A table of minimum direct gaps for crystals that contain silicon

Using GPAW with r2SCAN, I calculated the minimum direct gaps of 19 crystals that contain silicon, and these are the values. The calculations start from structures previously relaxed with PBEsol. Unlike the other columns, the mean atomic mass follows directly from the formula.

| crystal | mean atomic mass (u) | minimum direct gap (eV) |
|---|---|---|
| SiO2 (C222_1) | 20.0 | 6.29 |
| SiO2 (P3_221) | 20.0 | 6.84 |
| SiGeO4 (Cmmm) | 27.5 | 3.83 |
| Si3SnO8 (P3m1) | 27.6 | 3.92 |
| Si3SnO8 (C2) | 27.6 | 4.24 |
| ZnSiN2 (R3m) | 30.4 | 1.13 |
| Si5PbC6 (P3m1) | 35.0 | 1.22 |
| SnSiO4 (P2_1) | 35.1 | 3.26 |
| CrSi2 (P6_222) | 36.1 | 0.79 |
| Ca2Si (antifluorite) | 36.1 | 0.76 |
| Si5Sn (P3m1) | 43.2 | 0.68 |
| Si6GeSn (Pm) | 45.0 | 0.50 |
| VCoSi (half-Heusler) | 46.0 | 1.40 |
| BaAlSiH (P3m1) | 48.4 | 1.43 |
| MgSiAs2 (I-42d) | 50.6 | 1.48 |
| Si3Sn (P-4m2) | 50.7 | 0.68 |
| Si5Sn3 (P-43m) | 62.1 | 0.80 |
| SiSn (P3m1) | 73.4 | 0.77 |
| OsSi (P2_13) | 109.2 | 0.67 |

As a tendency, the crystals whose mean atomic mass is higher have a smaller minimum direct gap. This does not hold for MgSiAs2 and CrSi2. With 50.6 u against 36.1 u, MgSiAs2 has the higher mean atomic mass, yet its minimum direct gap is larger: 1.48 eV against 0.79 eV. I find a further exception in Si6GeSn and Si5Sn3. For Si6GeSn I get a mean atomic mass of 45.0 u and a minimum direct gap of 0.50 eV, whereas Si5Sn3, with the higher mean atomic mass of 62.1 u, has a minimum direct gap of 0.80 eV, which is larger. The largest minimum direct gap I found is that of SiO2 (P3_221) (6.84 eV). The smallest minimum direct gap is that of Si6GeSn (0.50 eV). The mean minimum direct gap is 4.73 eV for the 6 crystals that contain oxygen and 0.95 eV for the remaining ones.